Crystals that contain lanthanum compared by maximum atomic spin moment and mean nearest-neighbour distance

Using r2SCAN in VASP 6.6.1, we obtained the maximum atomic spin moment and mean nearest-neighbour distance of 7 crystals that contain lanthanum. The table shows them.

| crystal | max. spin moment of an atom (μB) | mean nearest-neighbour distance (Å) |
|---|---|---|
| LaFe5 (P6/mmm) | 2.7 | 2.58 |
| La3Sc2TiO9 (Cmmm) | 0.5 | 2.11 |
| LaCrO3 (Pnma) | 2.8 | 2.07 |
| La2AlRuO6 (P4/mmm) | 0.7 | 2.06 |
| La3TiAl2O9 (Cmmm) | 0.7 | 2.04 |
| La2AlRuO6 (R-3) | 0.7 | 2.02 |
| LiLa2FeO6 (R-3) | 2.5 | 1.99 |

The mean nearest-neighbour distance is largest for LaFe5, at 2.58 Å, and smallest for LiLa2FeO6, at 1.99 Å. We find no clear link between maximum atomic spin moment and mean nearest-neighbour distance in these crystals.